### Results for crystals that contain selenium: densities of states near the Fermi level

In this round I calculated densities of states near the Fermi level for 10 crystals that contain selenium using VASP with r2SCAN+rVV10, and I list the values here. Before these calculations, the structures had been relaxed with PBE+D3(BJ). I list the mean atomic mass for reference. It comes from the chemical formula, not from the calculations.

| crystal | structure | mean atomic mass (u) | DOS within 0.2 eV of the Fermi level (states/eV per atom) |
|---|---|---|---|
| Al4Te3Se3 | P2/m | 73 | 0.1 |
| VMoSe2S2 | P-6m2 | 61 | 0.3 |
| VSe2 | CdI2 type | 70 | 0.4 |
| ReWSe2S2 | P3m1 | 99 | 0.5 |
| NbMoTe2Se2 | P3m1 | 100 | 0.5 |
| Re2TeSe3 | P3m1 | 123 | 0.6 |
| NbPtSe2S2 | P2/m | 85 | 0.6 |
| NbBiSe2S2 | P3m1 | 87 | 0.8 |
| TaWTe2Se2 | P-6m2 | 130 | 0.8 |
| TaMoTe2Se2 | P-6m2 | 115 | 0.8 |

I see a general tendency for a higher mean atomic mass to go with a higher density of states near the Fermi level. The trend does not hold for Re2TeSe3 and NbBiSe2S2. Although the mean atomic mass of Re2TeSe3 is higher (123 u compared with 87 u), its density of states near the Fermi level of 0.6 states/eV per atom is lower than the 0.8 states/eV per atom of NbBiSe2S2.